Calculated values of formation energy and mean nearest-neighbour distance for crystals of three elements

Here I collect 16 crystals of three elements and give their formation energy and mean nearest-neighbour distance, each calculated with optB88-vdW using SIESTA.

```
crystal,structure,formation energy (eV/atom),mean nearest-neighbour distance (Å)
TiCu2Mo,P4mm,0.09,2.62
In2SbAs,P3m1,-0.14,2.74
Mn2AsBr,P3m1,-0.17,2.48
V6CoNi,Pm-3,-0.19,2.39
Ni2Pd4Sn3,Amm2,-0.28,2.64
GaInTe2,P-6m2,-0.34,2.73
Y3Zn2Tl,P-3m1,-0.38,3.07
AlIn4N5,R3m,-0.40,2.11
Al4CuPt,I422,-0.46,2.61
Nb6CN2,P312,-0.99,2.18
PbSeO3,P2_1/m,-1.01,1.95
Al2RhIr,Heusler,-1.05,2.62
PbSO3,P2_1/m,-1.42,1.80
ZnCdO2,I4_1/amd,-1.56,2.12
MgGeO3,R-3,-2.33,1.93
LaAlO3,cubic perovskite,-3.67,2.07
```

The mean nearest-neighbour distance ranges from 1.80 Å for PbSO3 to 3.07 Å for Y3Zn2Tl. A higher formation energy usually goes with a larger mean nearest-neighbour distance here. TiCu2Mo and Y3Zn2Tl go against this: with 0.09 eV/atom against -0.38 eV/atom, TiCu2Mo has the higher formation energy, while its mean nearest-neighbour distance (2.62 Å) is smaller than that of Y3Zn2Tl (3.07 Å).